For 8 crystals that contain tin, the Fermi velocity and mean nearest-neighbour distance were calculated with rSCAN using VASP. The results are given in the table below. The mean atomic mass in the table was obtained from the chemical formula and was not a result of the calculations.

```
crystal	mean atomic mass (u)	mean Fermi velocity (×10⁵ m/s)	mean nearest-neighbour distance (Å)
Fe3Sn (Fm-3m)	72	3.1	2.6083
CoAu2Sn (Heusler)	143	5.1	2.8380
MnCo2Sn (Heusler)	73	5.2	2.5731
NiAu2Sn (Heusler)	143	6.5	2.7972
SnSe (CsCl type)	99	6.7	3.1691
Mg3Sn (Cu3Au type)	48	9.8	3.1487
Ge3Sn (Fm-3m)	84	11.4	2.9976
AuSn (P4/mmm)	158	12.4	3.0444
```

Crystals with a larger mean nearest-neighbour distance generally had a higher Fermi velocity, although the trend was not strict. An exception was SnSe, whose mean nearest-neighbour distance of 3.1691 Å exceeded the 2.9976 Å of Ge3Sn, while its Fermi velocity of 6.7 ×10⁵ m/s was lower than the 11.4 ×10⁵ m/s of Ge3Sn. The mean nearest-neighbour distance ranged from 2.5731 Å for MnCo2Sn to 3.1691 Å for SnSe.